# Crystals of four elements: volume per atom, formation energy and maximum zone-centre phonon frequency without LO shift

Table entries give the volume per atom, formation energy and maximum zone-centre phonon frequency without LO shift for 9 crystals of four elements. These values come from PET-OMat-S calculations carried out in UPET. Not all of these crystals are necessarily possible to make. Calculations of this kind cannot show this, and some crystals exist only on paper.

<table>
<tr><th>crystal</th><th>structure</th><th>volume per atom (Å³)</th><th>formation energy (eV/atom)</th><th>max. phonon at Γ, no LO shift (cm⁻¹)</th></tr>
<tr><td>Hf2Ti2NbN5</td><td>R3m</td><td>10.731</td><td>-1.6116</td><td>546.49</td></tr>
<tr><td>Sc3AlInN5</td><td>Imm2</td><td>11.267</td><td>-1.2892</td><td>661.65</td></tr>
<tr><td>Ti4Ta2CN</td><td>P-3m1</td><td>14.195</td><td>-0.6834</td><td>640.38</td></tr>
<tr><td>Co2Pd2IrSi5</td><td>P4mm</td><td>12.682</td><td>-0.3021</td><td>377.54</td></tr>
<tr><td>Al3SbAsN</td><td>P3m1</td><td>20.484</td><td>-0.2061</td><td>649.13</td></tr>
<tr><td>AlGa6Sb4As3</td><td>R3m</td><td>27.393</td><td>-0.1993</td><td>349.01</td></tr>
<tr><td>Ga3In2TlSb6</td><td>Pmm2</td><td>33.613</td><td>-0.0697</td><td>188.68</td></tr>
<tr><td>MnFe3Ni3Pd</td><td>P4mm</td><td>12.143</td><td>-0.0368</td><td>267.84</td></tr>
<tr><td>SiSnPbC</td><td>Cm</td><td>21.445</td><td>0.4439</td><td>745.52</td></tr>
</table>

There is no discernible relation between the volume per atom and the maximum zone-centre phonon frequency without LO shift in these data.